This brief covers 8 crystals of three elements. Their mean nearest-neighbour distance and formation energy, as listed in the table, were calculated with rev-vdW-DF2 in Quantum ESPRESSO. The mean atomic mass requires no calculation beyond the formula and is given for reference.

```
crystal   structure  mean atomic mass (u)  mean nearest-neighbour distance (Å)  formation energy (eV/atom)
TiPbS3          R3m                 70.25                                2.537                     −0.9899
ReMoS4         Pmmn                 68.40                                2.393                     −0.7372
W2Se3S          R3m                106.11                                2.488                     −0.6545
Ga2SeS        P-3m1                 62.62                                2.415                     −0.6343
GaAlN2         Pmma                 31.18                                1.816                     −0.5725
WTeS         P6_3mc                114.50                                2.538                     −0.4296
InSiTe3       P-31m                105.14                                2.595                     −0.1872
Al3B5As8         Pm                 45.90                                2.083                      0.1189
```

The largest mean nearest-neighbour distance in the table belongs to InSiTe3 (2.595 Å). The smallest belongs to GaAlN2 (1.816 Å). A higher mean atomic mass is, for the most part, accompanied by a larger mean nearest-neighbour distance. The tendency does not hold for ReMoS4 compared with Ga2SeS. Although the mean atomic mass of ReMoS4 is higher, 68.40 u as opposed to 62.62 u, its mean nearest-neighbour distance of 2.393 Å is smaller than the 2.415 Å of Ga2SeS.